**Transverse speed of sound and maximum zone-centre phonon frequency without LO shift: results for crystals that contain copper**

We ran PBEsol calculations in VASP 6.6.1 for 15 crystals that contain copper. The table shows the resulting transverse speed of sound and maximum zone-centre phonon frequency without LO shift.

| crystal | transverse speed of sound (km/s) | max. phonon at Γ, no LO shift (cm⁻¹) |
|---|---|---|
| InCuO (P4_322) | 0.714 | 590 |
| KCuTe (P6_3/mmc) | 2.124 | 188 |
| CuTe (zinc blende) | 1.020 | 192 |
| Cu3AgBr4 (P-43m) | 1.192 | 169 |
| ZnCu2GeSe4 (I-42m) | 2.251 | 261 |
| GaCuSiSe4 (I-4) | 2.268 | 408 |
| Ba2CuBrO2 (R-3m) | 1.738 | 646 |
| Co2Cu (CdI2 type) | 3.170 | 299 |
| Li2CuSb (F-43m) | 2.675 | 367 |
| AlNi2Cu (P4/mmm) | 3.421 | 331 |
| AlCuRu (half-Heusler) | 1.442 | 288 |
| ZrCuPb2 (P4/nmm) | 1.677 | 165 |
| CuBr (wurtzite) | 1.530 | 183 |
| ZnCuP (half-Heusler) | 2.459 | 223 |
| CuRu3 (Pmm2) | 3.190 | 258 |

There is no clear trend between transverse speed of sound and maximum zone-centre phonon frequency without LO shift among these crystals. The maximum zone-centre phonon frequency without LO shift is highest for Ba2CuBrO2, with 646 cm⁻¹, and lowest for ZrCuPb2, with 165 cm⁻¹.